Formation energy, density of states near the Fermi level and volume per atom for a set of crystals that contain yttrium

For 17 crystals that contain yttrium, the formation energy, density of states near the Fermi level and volume per atom were calculated with PBE using the unnamed code. The values are given below.

| crystal | formation energy (eV/atom) | DOS within 0.2 eV of the Fermi level (states/eV per atom) | volume per atom (Å³) |
|---|---|---|---|
| ErY (WC type) | 0.0271 | 4.53 | 33.30 |
| CsYCd8 (C2/m) | -0.0830 | 0.48 | 33.00 |
| LiY6In (P-6m2) | -0.0445 | 1.46 | 29.36 |
| Y2InPb5 (I4/mmm) | -0.3190 | 0.57 | 28.69 |
| YScPb (I4/mmm) | -0.4893 | 1.33 | 27.52 |
| LuYIn2 (Heusler) | -0.4376 | 0.60 | 26.01 |
| LaY4As5 (R-3m) | -1.5589 | 0.12 | 25.66 |
| CsYZn8 (C2/m) | -0.0571 | 0.41 | 25.28 |
| Y3ScHg4 (Im-3m) | -0.4891 | 1.10 | 24.97 |
| LaY4P5 (R-3m) | -1.6446 | 0.11 | 23.72 |
| YGaIn2As4 (Pmm2) | -0.3102 | 0.50 | 23.22 |
| GdYP2 (R-3m) | -1.6507 | 0.10 | 23.17 |
| LiY2Si2 (P4/mbm) | -0.6712 | 0.62 | 21.41 |
| NaY2ScS4 (C2/m) | -1.8972 | 0.35 | 20.54 |
| Y2BiO2 (I4/mmm) | -2.6916 | 0.13 | 20.52 |
| YInPt2P (P4/nmm) | -0.7485 | 0.69 | 19.92 |
| LaYFe2O6 (P4/mmm) | -2.2622 | 0.50 | 11.14 |

The largest volume per atom in the table is found for ErY (33.30 Å³), and the smallest volume per atom for LaYFe2O6 (11.14 Å³). Volume per atom and formation energy follow each other loosely: the crystals with a larger volume per atom are mostly those with a higher formation energy. An exception is found for YScPb and YGaIn2As4: YScPb has the larger volume per atom of the two (27.52 Å³ against 23.22 Å³), yet its formation energy is lower (-0.4893 eV/atom against -0.3102 eV/atom). A mean volume per atom of 20.17 Å³ is obtained for the 3 crystals that contain lanthanum, compared with 25.49 Å³ for the others. With PBE, a slight overestimate of the volume is usual, which makes the densities slightly too low.